**Tabulated Fermi velocity, density of states near the Fermi level, basal-plane Drude plasma energy and c-axis product of resistivity and mean free path of crystals that contain carbon**

Listed below are 7 crystals that contain carbon together with their Fermi velocity, density of states near the Fermi level, basal-plane Drude plasma energy and c-axis product of resistivity and mean free path, as calculated with LDA using SIESTA 5.4.2. Before these calculations, all structures were relaxed with PBEsol.

```
crystal	structure	mean Fermi velocity (×10⁵ m/s)	DOS within 0.2 eV of the Fermi level (states/eV per atom)	basal-plane Drude plasma energy (eV)	c-axis product of resistivity and mean free path (×10⁻¹⁶ Ω m²)
MoSiC2	P-4m2	3.97	0.7	5.696	9.337
TaSiC2	R-3m	6.66	0.3	5.507	8.655
TaSiC2	P-4m2	4.13	0.5	5.062	15.010
NbSiC2	P-4m2	3.54	0.6	4.980	13.626
WSiC2	R3m	3.47	0.4	3.893	23.989
TiWC	P3m1	2.20	0.4	1.608	35.014
HfWC	P3m1	2.25	0.4	1.562	44.407
```

A crystal with a higher basal-plane Drude plasma energy usually has a smaller c-axis product of resistivity and mean free path, with some exceptions. The trend does not hold for MoSiC2 and TaSiC2 (R-3m). Although the basal-plane Drude plasma energy of MoSiC2 is higher, at 5.696 eV compared with 5.507 eV, its c-axis product of resistivity and mean free path is larger: 9.337 ×10⁻¹⁶ Ω m² against 8.655 ×10⁻¹⁶ Ω m².

The highest basal-plane Drude plasma energy in the table belongs to MoSiC2 (5.696 eV), the lowest to HfWC (1.562 eV). Averaged over the 3 crystals that contain tungsten, the basal-plane Drude plasma energy is 2.354 eV. For the remaining crystals the mean is 5.311 eV.